This table covers 13 crystals of space group Pmc2_1 that contain sulfur. Its columns give the density, volume per atom and band gap, computed with PBEsol using VASP. The mean atomic mass is not a calculated result. It follows directly from the formula.

```
crystal    density (g/cm³)  volume per atom (Å³)  mean atomic mass (u)  band gap (eV)
KHS                    1.3                30.672                 24.06          3.038
Hg2SeS                 7.8                27.236                128.05          0.000
Cd2SeS                 5.3                26.477                 83.96          0.757
GeSnSeS                5.5                22.705                 75.59          0.616
TaInSeS                7.8                21.707                101.70          0.000
Zn2SeS                 4.8                20.782                 60.45          1.625
CuAgAs2S2              5.1                20.724                 64.23          0.000
FeGeSeS                5.5                17.949                 59.88          0.000
MnNiSeS                5.5                16.991                 56.17          0.000
ZnBeS2                 3.5                16.577                 34.63          3.127
AgHS                   4.7                16.448                 46.98          1.034
Mn2SO3                 4.4                12.079                 31.66          0.241
Fe2CS                  6.7                 9.696                 38.94          0.000
```

Go down a group with one element: Zn2SeS 1.625 eV, Cd2SeS 0.757 eV, Hg2SeS 0.000 eV. The band gap falls steadily along the way. Put the density next to the band gap. Where the density is higher, the band gap is mostly smaller. Compare GeSnSeS with CuAgAs2S2. The density is 5.5 g/cm³ for GeSnSeS and 5.1 g/cm³ for CuAgAs2S2. The band gap is 0.616 eV for GeSnSeS and 0.000 eV for CuAgAs2S2. So here the trend breaks, since the band gap of GeSnSeS is larger. One more exception involves Cd2SeS and Mn2SO3. On density, Cd2SeS is ahead with the higher value: 5.3 g/cm³ against 4.4 g/cm³. On band gap, though, Cd2SeS comes out larger: 0.757 eV against 0.241 eV.